Table of electron affinity and minimum direct gap: films with (110) faces

Logged here are 8 films with (110) faces with their electron affinity and minimum direct gap, computed at the HSE06 level using Quantum ESPRESSO 7.5. The crystal structures had been relaxed beforehand with r2SCAN.

```json
[
  {"crystal": "SrH2(110)", "crystal structure": "fluorite", "film": "8.3 Å", "electron affinity (eV)": 1.4, "minimum direct gap (eV)": 2.6},
  {"crystal": "NaHS(110)", "crystal structure": "P2_1/m", "film": "8.7 Å", "electron affinity (eV)": 1.5, "minimum direct gap (eV)": 4.3},
  {"crystal": "LiCl(110)", "crystal structure": "rock salt", "film": "5.4 Å", "electron affinity (eV)": 1.5, "minimum direct gap (eV)": 5.8},
  {"crystal": "Ba2S3(110)", "crystal structure": "I4_1md", "film": "8.3 Å", "electron affinity (eV)": 1.9, "minimum direct gap (eV)": 3.2},
  {"crystal": "NbN(110)", "crystal structure": "I4_1md", "film": "7.1 Å", "electron affinity (eV)": 2.3, "minimum direct gap (eV)": 0.5},
  {"crystal": "Si(110)", "crystal structure": "Ia-3", "film": "4.7 Å, H-capped", "electron affinity (eV)": 2.7, "minimum direct gap (eV)": 2.9},
  {"crystal": "LaVO4(110)", "crystal structure": "I4_1/amd", "film": "5.3 Å", "electron affinity (eV)": 3.3, "minimum direct gap (eV)": 4.8},
  {"crystal": "BP(110)", "crystal structure": "zinc blende", "film": "11.2 Å", "electron affinity (eV)": 5.0, "minimum direct gap (eV)": 2.0}
]
```

In this table there is no clear relation between electron affinity and minimum direct gap. Of the crystals listed, LiCl(110) has the largest minimum direct gap, at 5.8 eV, whilst NbN(110) has the smallest, at 0.5 eV.